# Change in volume per atom, substitution energy and distance to the site's neighbours of point defects in crystals that contain germanium

For 12 point defects in crystals that contain germanium we calculated the change in volume per atom, substitution energy and distance to the site's neighbours with r2SCAN, using the unnamed plane-wave code, and collected the results in the table below.

| crystal | crystal structure | defect | change in volume (%) | substitution energy (eV) | mean distance to neighbours (Å) |
|---|---|---|---|---|---|
| Ti10Si3Ge3 | P-62m | Ga-doped, cell of 32 atoms | 0.5 | 0.753 | 2.7618 |
| WSiGe | Cm | Al-doped, cell of 45 atoms | −0.1 | −0.879 | 2.6706 |
| RhGe | P2_13 | As-doped, cell of 32 atoms | 1.4 | 0.451 | 2.8721 |
| GeSb2Te4 | R3m | P-doped, cell of 28 atoms | −3.4 | 0.720 | 2.6365 |
| Hf5Ge3 | P6_3/mcm | Al-doped, cell of 32 atoms | 0.4 | 0.834 | 2.9174 |
| Si4GeC3 | Amm2 | As-doped, cell of 32 atoms | −1.6 | −0.660 | 2.2630 |
| Ge3C | R3m | Sb-doped, cell of 48 atoms | 1.3 | 0.767 | 2.4613 |
| Ge3SnC4 | Pm | Ga-doped, cell of 32 atoms | 0.2 | −0.371 | 2.0426 |
| Ge3C5 | P-43m | As-doped, cell of 64 atoms | 0.2 | 1.977 | 1.9425 |
| Si2Ge | Cm | In-doped, cell of 24 atoms | 2.5 | 1.113 | 2.5463 |
| Ge3N4 | P6_3/m | Te-doped, cell of 28 atoms | 1.5 | 5.169 | 2.0942 |
| Ge3Sn | Pmn2_1 | Al-doped, cell of 32 atoms | −1.5 | −0.116 | 2.4755 |

Al-doped Hf5Ge3 has the largest distance to the site's neighbours in the table, at 2.9174 Å. The smallest distance to the site's neighbours belongs to As-doped Ge3C5, at 1.9425 Å. Sorting by substitution energy does not put the crystals in any recognisable order of distance to the site's neighbours. Keep in mind that the defects are neutral and that their energies refer to exchange of atoms with the pure elements.